# Defect formation energy and maximum gap near the Fermi level calculated for point defects in crystals that contain sulfur

Using GPAW 26.7.0, we computed the defect formation energy and maximum gap near the Fermi level of 9 point defects in crystals that contain sulfur at the PBEsol level. The results are listed in the table.

| crystal | crystal structure | defect | defect formation energy (eV) | max. gap near the Fermi level (eV) |
|---|---|---|---|---|
| CdZnS2 | R3m | Zn-on-S antisite (next to 3 Cd and 1 Zn), cell of 28 atoms | 4.024 | 1.354 |
| Na2S | Pnma | Na interstitial, cell of 25 atoms | 3.623 | 2.084 |
| Zn5Te3S2 | R3m | Zn-on-Te antisite (site 3 of 3), cell of 30 atoms | 3.128 | 0.363 |
| Rb4MoS4 | P-43m | S vacancy, cell of 35 atoms | 3.104 | 0.340 |
| SnSeS | R3m | S-on-Sn antisite (site 1 of 2), cell of 24 atoms | 2.371 | 0.404 |
| Zn2CdSeS2 | I-4m2 | Cu interstitial, cell of 31 atoms | 2.302 | 1.004 |
| Li2S | I4/mmm | S interstitial, −1% biaxial strain in the (001) plane, cell of 49 atoms | 1.651 | 2.473 |
| WMo2S6 | – | W-on-Mo antisite, sheet, cell of 36 atoms | 0.184 | 1.737 |
| PtSnS4 | Imma | Sn-on-Pt antisite, cell of 24 atoms | -0.167 | 0.717 |

The largest maximum gap near the Fermi level in the table belongs to the S interstitial in Li2S (2.473 eV) and the smallest maximum gap near the Fermi level to the S vacancy in Rb4MoS4 (0.340 eV). Within this set, the maximum gap near the Fermi level and the defect formation energy show no clear relation to each other.